Gap between filled and empty levels, substitution energy and maximum atomic spin moment for a set of point defects in crystals that contain oxygen

We report here the gap between filled and empty levels, substitution energy and maximum atomic spin moment of 13 point defects in crystals that contain oxygen. Each value comes from an r2SCAN calculation run in VASP.

```json
[
  {"crystal": "Sr2ZnMoO6", "crystal structure": "I4/m", "defect": "Ta-doped, cell of 40 atoms", "gap between filled and empty levels (eV)": 0.000, "substitution energy (eV)": -1.3, "max. spin moment of an atom (μB)": 0.087},
  {"crystal": "Mg2TiGeO6", "crystal structure": "R3", "defect": "Ga-doped, cell of 40 atoms", "gap between filled and empty levels (eV)": 0.000, "substitution energy (eV)": 1.9, "max. spin moment of an atom (μB)": 0.113},
  {"crystal": "HfSn3O8", "crystal structure": "Pmmm", "defect": "Ga-doped, cell of 24 atoms", "gap between filled and empty levels (eV)": 0.000, "substitution energy (eV)": 2.0, "max. spin moment of an atom (μB)": 0.130},
  {"crystal": "LaGaO3", "crystal structure": "R-3c", "defect": "Hg-doped, cell of 30 atoms", "gap between filled and empty levels (eV)": 0.000, "substitution energy (eV)": 7.0, "max. spin moment of an atom (μB)": 0.200},
  {"crystal": "Mg3Nb6O11", "crystal structure": "P-3m1", "defect": "Ti-doped, cell of 40 atoms", "gap between filled and empty levels (eV)": 0.000, "substitution energy (eV)": -0.6, "max. spin moment of an atom (μB)": 0.270},
  {"crystal": "Sn2SeO3", "crystal structure": "R-3m", "defect": "As-doped, cell of 24 atoms", "gap between filled and empty levels (eV)": 0.169, "substitution energy (eV)": 2.2, "max. spin moment of an atom (μB)": 0.325},
  {"crystal": "NbInO4", "crystal structure": "P2/c", "defect": "Si-doped, cell of 24 atoms", "gap between filled and empty levels (eV)": 0.118, "substitution energy (eV)": 0.2, "max. spin moment of an atom (μB)": 0.590},
  {"crystal": "GeSn3O8", "crystal structure": "Immm", "defect": "N-doped, cell of 24 atoms", "gap between filled and empty levels (eV)": 1.643, "substitution energy (eV)": 4.4, "max. spin moment of an atom (μB)": 0.621},
  {"crystal": "LiNbO3", "crystal structure": "R3c", "defect": "Lu-doped, cell of 40 atoms", "gap between filled and empty levels (eV)": 0.659, "substitution energy (eV)": 3.7, "max. spin moment of an atom (μB)": 0.660},
  {"crystal": "Zr3SiO8", "crystal structure": "Cmmm", "defect": "Nb-doped, cell of 24 atoms", "gap between filled and empty levels (eV)": 0.944, "substitution energy (eV)": 2.5, "max. spin moment of an atom (μB)": 0.730},
  {"crystal": "V2O5", "crystal structure": "Pmmn", "defect": "Ge-doped, cell of 28 atoms", "gap between filled and empty levels (eV)": 1.486, "substitution energy (eV)": 5.0, "max. spin moment of an atom (μB)": 0.734},
  {"crystal": "GeNi2O4", "crystal structure": "spinel", "defect": "H-doped, cell of 28 atoms", "gap between filled and empty levels (eV)": 1.036, "substitution energy (eV)": 3.9, "max. spin moment of an atom (μB)": 1.667},
  {"crystal": "BaCu2O2", "crystal structure": "I4_1/amd", "defect": "Co-doped, cell of 30 atoms", "gap between filled and empty levels (eV)": 1.038, "substitution energy (eV)": 0.3, "max. spin moment of an atom (μB)": 1.922}
]
```

The maximum atomic spin moment ranges from 0.087 μB for Ta-doped Sr2ZnMoO6 to 1.922 μB for Co-doped BaCu2O2. The gap between filled and empty levels and the maximum atomic spin moment tend to rise together: a larger gap between filled and empty levels usually comes with a larger maximum atomic spin moment. An exception is found in N-doped GeSn3O8 and H-doped GeNi2O4. The gap between filled and empty levels is 1.643 eV for N-doped GeSn3O8 and 1.036 eV for H-doped GeNi2O4, so N-doped GeSn3O8 has the larger gap between filled and empty levels, while its maximum atomic spin moment, 0.621 μB, is smaller than that of H-doped GeNi2O4, 1.667 μB. The defects are neutral, and their energies refer to atoms exchanged with the pure elements.